We calculated the density, shear modulus and maximum zone-centre phonon frequency without LO shift of 12 crystals of four elements with Stillinger-Weber, using LAMMPS. The results are listed below.

| crystal | structure | density (g/cm³) | shear modulus (GPa) | max. phonon at Γ, no LO shift (cm⁻¹) |
|---|---|---|---|---|
| Cd4TeSe2S | Pmm2 | 5.61 | 28.6 | 363.7 |
| Hg4TeSe2S | Amm2 | 8.13 | 18.0 | 323.9 |
| ZnCd3HgSe5 | Cm | 6.20 | 28.1 | 306.9 |
| ZnCdHgS3 | Imm2 | 5.69 | 28.1 | 442.2 |
| Zn6Te3Se2S | Pm | 5.32 | 32.6 | 415.6 |
| Zn5Cd5Se8S2 | Cm | 5.37 | 32.1 | 419.3 |
| Zn2Hg2Te3S | Pm | 6.95 | 17.3 | 392.6 |
| Zn2Hg2SeS3 | Pm | 6.37 | 24.3 | 433.7 |
| Zn4HgSeS4 | R3m | 5.18 | 28.4 | 458.4 |
| ZnHg4Se3S2 | Imm2 | 7.54 | 22.4 | 408.0 |
| ZnCd4Te3S2 | R3m | 5.51 | 24.5 | 352.8 |
| ZnCd4Te3Se2 | Imm2 | 5.80 | 23.2 | 264.6 |

Hg4TeSe2S has the highest density in the table, 8.13 g/cm³, and Zn4HgSeS4 has the lowest density, 5.18 g/cm³. Compared pair by pair, the crystal whose density is higher usually has the lower shear modulus. Zn5Cd5Se8S2 and Zn4HgSeS4 run counter to this tendency. The density of Zn5Cd5Se8S2 (5.37 g/cm³) exceeds that of Zn4HgSeS4 (5.18 g/cm³), whereas the shear modulus of Zn5Cd5Se8S2 (32.1 GPa) is higher than that of Zn4HgSeS4 (28.4 GPa). Averaged over the 7 crystals that contain mercury, the density is 6.58 g/cm³. For the rest it is 5.52 g/cm³.